Quantum ESPRESSO calculations at the PBEsol level supplied the densities of the 10 crystals that contain oxygen collected here. One column stands apart: the mean atomic mass follows from the composition, not from the calculations.

| crystal | mean atomic mass (u) | density (g/cm³) |
|---|---|---|
| Al3InO6 (C2/m) | 29.2 | 4.50 |
| ScGaO3 (R-3) | 32.5 | 5.09 |
| ScNbO4 (I-4m2) | 33.6 | 4.30 |
| BaCO3 (R32) | 39.5 | 3.90 |
| SrLaTiAlO6 (F-43m) | 39.7 | 5.87 |
| Rb3NbO8 (I-42m) | 39.8 | 4.01 |
| Zn2CdO3 (P31m) | 48.5 | 6.13 |
| NaAgO (half-Heusler) | 49.0 | 5.58 |
| LaCuO3 (R-3c) | 50.1 | 7.36 |
| KHfTiBiO6 (F-43m) | 57.0 | 7.53 |

At the top stands KHfTiBiO6, whose density of 7.53 g/cm³ is the highest in the table. At the other end lies BaCO3, at 3.90 g/cm³. Sorting the table by density reveals a broad trend: crystals with a higher density mostly have a higher mean atomic mass too.

Al3InO6 and BaCO3 do not fit the pattern. The density of Al3InO6, 4.50 g/cm³, is higher than that of BaCO3, 3.90 g/cm³, but its mean atomic mass is lower: 29.2 u versus 39.5 u. Although its atoms are heavier, BaCO3 is less dense than Al3InO6. Its volume per atom of 16.8 Å³, against 10.8 Å³ for Al3InO6, accounts for this fully, since density is mean atomic mass over volume per atom.